The following table summarises lattice parameter a and band gap for 9 crystals of space group F-43m that contain oxygen. The values were computed in GPAW 26.7.0 at the PBEsol level.

| crystal | a (Å) | band gap (eV) |
|---|---|---|
| NaHfNbPbO6 | 8.08 | 2.595 |
| SrHfTiPbO6 | 8.03 | 2.593 |
| BaSrHfPbO6 | 8.38 | 2.555 |
| BaCaMgTeO6 | 7.96 | 2.491 |
| BaCaZrTiO6 | 8.05 | 2.400 |
| KBaZrNbO6 | 8.17 | 2.276 |
| BaHfMoO6 | 8.00 | 1.357 |
| HfMoPbO6 | 7.95 | 1.326 |
| KLaHfBiO6 | 8.41 | 0.000 |

A clear connection between the lattice parameter a and the band gap is not apparent in these data. At the ends of the range of the lattice parameter a stand KLaHfBiO6 (8.41 Å) and HfMoPbO6 (7.95 Å). Nearly equal values of the lattice parameter a are found for BaCaMgTeO6 and HfMoPbO6 (7.96 Å, 7.95 Å), but the band gap is clearly different (2.491 eV against 1.326 eV).